The table lists minimum direct gap, Debye temperature and maximum zone-centre phonon frequency without LO shift for 7 crystals of space group P4/nmm. All values were calculated with PBE in Quantum ESPRESSO.

```
crystal	minimum direct gap (eV)	elastic Debye temperature (K)	max. phonon at Γ, no LO shift (cm⁻¹)
LaZnPO	0.64	332.5	437.23
ScInN2	0.65	602.3	572.64
YInN2	0.82	517.2	577.99
LiBeAs	1.30	423.6	555.25
LiBeP	1.60	649.2	618.23
LaClO	4.10	303.3	450.35
LaOF	4.73	368.9	487.03
```

In most cases, the crystal with the higher maximum zone-centre phonon frequency without LO shift also has the higher Debye temperature. The tendency does not hold for YInN2 and ScInN2. Here YInN2 has the higher maximum zone-centre phonon frequency without LO shift, 577.99 cm⁻¹ against 572.64 cm⁻¹, but a lower Debye temperature, 517.2 K against 602.3 K.